Table 1 lists the bulk modulus and minimum optical phonon frequency of 11 crystals that contain zirconium. I calculated all values with SevenNet-0+D3(BJ) in SevenNet.

| crystal | bulk modulus (GPa) | min. optical phonon at Γ (cm⁻¹) |
|---|---|---|
| Zr2N2O (I4/mmm) | 132.18 | 126.1 |
| NaZr2BiO6 (P4/mmm) | 164.39 | −174.0 |
| KLaZr2O6 (P4/mmm) | 163.71 | −76.9 |
| Zr2TiVS8 (P-3m1) | 40.45 | 21.5 |
| Ba3ZrHf2O9 (P-3m1) | 165.20 | 84.6 |
| ZrCdO3 (R3c) | 161.70 | 87.0 |
| SrZr2PbO6 (Cmmm) | 154.45 | −90.3 |
| ZrHfCl8 (P2) | 11.37 | 37.0 |
| ZrHfI8 (P2) | 12.09 | 26.0 |
| Sr2ZrTiO6 (Amm2) | 130.57 | 62.7 |
| ZrHf4S10 (C2/m) | 45.36 | 50.9 |

The minimum optical phonon frequencies and bulk moduli in the table do not vary together in any evident manner. The crystals KLaZr2O6 and ZrCdO3 have nearly the same bulk modulus, 163.71 GPa and 161.70 GPa, yet their minimum optical phonon frequencies differ clearly, −76.9 cm⁻¹ against 87.0 cm⁻¹. Negative values in the table of phonon frequencies stand for imaginary frequencies. Where they appear, the structure is not stable in the form considered here.